**Memo on volume per atom, effective hole mass, density and effective electron mass of crystals of three elements**

I ran AM05 calculations in VASP 6.6.1 for 10 crystals of three elements and collected their volume per atom, effective hole mass, density and effective electron mass in the table below.

<table>
<tr><th>crystal</th><th>volume per atom (Å³)</th><th>hole mass (mₑ)</th><th>density (g/cm³)</th><th>electron mass (mₑ)</th></tr>
<tr><td>ZrSiC2 (R3m)</td><td>13.134</td><td>0.79</td><td>4.5</td><td>0.495</td></tr>
<tr><td>Na2GeO3 (Cmc2_1)</td><td>14.125</td><td>3.47</td><td>3.3</td><td>0.433</td></tr>
<tr><td>GaAl3N4 (P-43m)</td><td>10.691</td><td>0.63</td><td>4.0</td><td>0.426</td></tr>
<tr><td>Sc3GaN4 (P-43m)</td><td>13.542</td><td>2.36</td><td>4.0</td><td>0.363</td></tr>
<tr><td>Li4AsH (I4_1/a)</td><td>14.995</td><td>1.00</td><td>1.9</td><td>0.310</td></tr>
<tr><td>Li9Sb2As (Cmcm)</td><td>18.393</td><td>0.45</td><td>2.9</td><td>0.278</td></tr>
<tr><td>ZnGa2S4 (I-4)</td><td>20.767</td><td>0.46</td><td>3.8</td><td>0.227</td></tr>
<tr><td>AlIn2N3 (P3m1)</td><td>13.776</td><td>0.17</td><td>6.0</td><td>0.068</td></tr>
<tr><td>AlGa2As3 (I-4m2)</td><td>22.875</td><td>0.13</td><td>4.7</td><td>0.056</td></tr>
<tr><td>AlGa2Sb3 (I-4m2)</td><td>29.025</td><td>0.07</td><td>5.1</td><td>0.026</td></tr>
</table>

Crystals with a larger effective electron mass tend to have a larger effective hole mass as well, though not in every case. An example against the trend: ZrSiC2 has a larger effective electron mass than Sc3GaN4, 0.495 mₑ compared with 0.363 mₑ, and still a smaller effective hole mass, 0.79 mₑ compared with 2.36 mₑ. Averaged over the 4 crystals that contain aluminium, the effective electron mass is 0.144 mₑ, against 0.351 mₑ for the rest.